Calculated distance to the site's neighbours, density of states near the Fermi level and substitution energy of molybdenum-doped crystals

Listed below are the distance to the site's neighbours, density of states near the Fermi level and substitution energy of 9 molybdenum-doped crystals. All values were obtained from calculations with r2SCAN in the unnamed code.

| crystal | crystal structure | defect | mean distance to neighbours (Å) | DOS within 0.4 eV of the Fermi level (states/eV per atom) | substitution energy (eV) |
|---|---|---|---|---|---|
| Hf2TiC3 | Cmmm | Mo-doped, cell of 24 atoms | 2.25 | 0.2 | 1.72 |
| Nb2Ni | I4/mcm | Mo-doped, cell of 24 atoms | 2.97 | 1.0 | 0.36 |
| Rh | fcc | Mo-doped, cell of 27 atoms | 2.66 | 1.2 | −1.28 |
| TaVC2 | R-3m | Mo-doped, cell of 28 atoms | 2.21 | 0.4 | 1.41 |
| ScB2 | P6/mmm | Mo-doped, cell of 54 atoms | 2.49 | 0.3 | 0.26 |
| TiTaSi4 | Amm2 | Mo-doped, cell of 30 atoms | 2.65 | 0.4 | 1.41 |
| Cr23C6 | Fm-3m | Mo-doped, cell of 29 atoms | 2.16 | 0.8 | 0.55 |
| ZrB2 | P6/mmm | Mo-doped, cell of 54 atoms | 2.52 | 0.1 | 2.59 |
| TaBe2 | cubic Laves | Mo-doped, cell of 24 atoms | 2.70 | 0.5 | −0.50 |

A higher density of states near the Fermi level tends to go with a lower substitution energy in this table. Mo-doped Nb2Ni and Mo-doped TaBe2 run against this tendency. Although Mo-doped Nb2Ni has the higher density of states near the Fermi level (1.0 states/eV per atom, compared with 0.5 states/eV per atom for Mo-doped TaBe2), its substitution energy of 0.36 eV is higher than the −0.50 eV of Mo-doped TaBe2.